**Minimum optical phonon frequency, net spin moment per atom and maximum zone-centre phonon frequency without LO shift in a set of crystals that contain cobalt**

For 6 crystals that contain cobalt, the minimum optical phonon frequency, net spin moment per atom and maximum zone-centre phonon frequency without LO shift were calculated with PBEsol, using VASP, and are listed in the table.

| crystal | min. optical phonon at Γ (cm⁻¹) | net moment per atom (μB) | max. phonon at Γ, no LO shift (cm⁻¹) |
|---|---|---|---|
| MnCoOsSi (F-43m) | 199.79 | 1.0 | 314.44 |
| Co2NiSi (Heusler) | 188.28 | 0.5 | 325.51 |
| GaCoCu2 (Heusler) | 176.54 | 0.2 | 245.63 |
| Al2Co2Cu (I4/mmm) | 135.95 | 0.5 | 317.50 |
| TaCoNiIr (Pmmm) | 126.72 | 0.1 | 257.33 |
| CoAu3 (Cu3Au type) | 84.25 | 0.4 | 169.88 |

Among these crystals, MnCoOsSi has the largest net spin moment per atom (1.0 μB) and TaCoNiIr the smallest (0.1 μB). In most cases, a crystal whose minimum optical phonon frequency is higher also has a larger net spin moment per atom. One exception is GaCoCu2. Its minimum optical phonon frequency of 176.54 cm⁻¹ is higher than the 135.95 cm⁻¹ of Al2Co2Cu, but its net spin moment per atom, 0.2 μB, is smaller than that of Al2Co2Cu, 0.5 μB.